The band gap, ionisation energy and electron affinity of films with (11-20) faces that contain tellurium as calculated

The band gap, ionisation energy and electron affinity shown in the table for 15 films with (11-20) faces that contain tellurium are not measured but computed, using HSE06@PBE as implemented in GPAW 26.7.0. It should be kept in mind that the geometries come from a prior relaxation with r2SCAN.

| crystal | crystal structure | film | band gap (eV) | ionisation energy (eV) | electron affinity (eV) |
|---|---|---|---|---|---|
| GeTe(11-20) | R3m | 6.3 Å | 1.054 | 5.2 | 4.162 |
| GeSnTeSe(11-20) | R3m | 10.5 Å | 0.864 | 4.9 | 4.005 |
| Ge2SnTe2Se(11-20) | P3m1 | 8.4 Å | 1.137 | 5.1 | 3.916 |
| Cd2TeSe(11-20) | P3m1 | 8.9 Å | 2.169 | 6.0 | 3.873 |
| MgHgTe2(11-20) | R3m | 9.2 Å | 1.976 | 5.8 | 3.803 |
| ZnCdHgTe3(11-20) | P3m1 | 9.0 Å | 1.853 | 5.6 | 3.741 |
| GeSn2Te2Se(11-20) | P3m1 | 4.3 Å | 1.361 | 5.0 | 3.673 |
| Zn2HgTe3(11-20) | P3m1 | 6.6 Å | 2.070 | 5.6 | 3.539 |
| SnPbTeSe(11-20) | R3m | 4.4 Å | 1.617 | 5.0 | 3.337 |
| CdPbTeS(11-20) | R3m | 4.2 Å | 2.381 | 5.6 | 3.184 |
| MgZnTe2(11-20) | R3m | 8.8 Å | 2.861 | 6.0 | 3.125 |
| MgPbTeSe(11-20) | R3m | 4.3 Å | 2.568 | 5.6 | 3.066 |
| MgCdTe2(11-20) | P3m1 | 4.6 Å | 3.312 | 6.3 | 2.974 |
| Zn3Te2Se(11-20) | P3m1 | 4.3 Å | 3.263 | 6.1 | 2.819 |
| Zn2TeS(11-20) | R3m | 4.0 Å | 3.606 | 6.4 | 2.793 |

On the whole, the ionisation energy and the band gap rise together: where the ionisation energy is higher, the band gap is mostly larger too, with some exceptions. GeTe(11-20) and SnPbTeSe(11-20) run against this tendency. GeTe(11-20) has the higher ionisation energy (5.2 eV against 5.0 eV), while its band gap of 1.054 eV is smaller than the 1.617 eV of SnPbTeSe(11-20). A further exception is MgHgTe2(11-20): its ionisation energy of 5.8 eV is higher than the 5.6 eV of CdPbTeS(11-20), yet its band gap, 1.976 eV, is smaller than that of CdPbTeS(11-20), 2.381 eV. The two ends of the table in band gap are Zn2TeS(11-20), with 3.606 eV, and GeSnTeSe(11-20), with 0.864 eV, the former having the largest band gap and the latter the smallest band gap. Averaged over the 4 crystals that contain germanium, the band gap comes to 1.104 eV. The remaining crystals give a mean of 2.516 eV.